We report the density, lattice parameter a and band gap of 10 crystals of space group I-42m that contain oxygen, calculated at the LDA level with VASP 6.6.1. Band gaps calculated with LDA are usually smaller than measured ones. Calculations with LDA typically underestimate volumes slightly, so the densities are slightly overestimated.

```
crystal    density (g/cm³)  a (Å)  band gap (eV)
Zn2AlAgO4              5.8  4.711           0.28
Hf3TiO8                9.5  4.949           3.35
Zr3TiO8                5.8  4.992           3.37
ZrHfO4                 8.7  5.013           4.12
SrCaTi2O6              4.8  5.357           2.22
EuTi2PbO6              7.9  5.425           0.00
SrCaRu2O6              6.3  5.453           0.00
BaCaTi2O6              5.3  5.453           1.96
BaEuTi2O6              6.8  5.485           0.00
BaCaRu2O6              6.8  5.520           0.00
```

In this set, the density spans 4.8 g/cm³ (SrCaTi2O6) to 9.5 g/cm³ (Hf3TiO8). Across these crystals, the lattice parameter a gives little guide to the density.

Zr3TiO8 and ZrHfO4 have nearly the same lattice parameter a (4.992 Å and 5.013 Å) but clearly different densities (5.8 g/cm³ and 8.7 g/cm³). The 4 crystals that contain calcium have a mean density of 5.8 g/cm³, compared with 7.4 g/cm³ for the rest.